Using the unnamed code with HSE06, we calculated the band gaps of 9 crystals of space group P2/c. The results are tabulated here. All structures had previously been relaxed at the r2SCAN level. Mean atomic masses follow directly from the chemical formulae and were not computed.

```
crystal    mean atomic mass (u)  band gap (eV)
NbMnO4                    35.31           1.64
NbFeO4                    35.46           3.26
NbNiO4                    35.93           1.61
NbInO4                    45.29           4.81
ScTaO4                    48.32           5.83
YTaO4                     55.64           5.70
TaInO4                    59.96           5.32
LaTaO4                    63.98           5.55
CaCuAuSn2                107.60           0.00
```

Among all entries, ScTaO4 has the largest band gap at 5.83 eV, while CaCuAuSn2 has the smallest at 0.00 eV. In this set, mean atomic mass and band gap appear unrelated.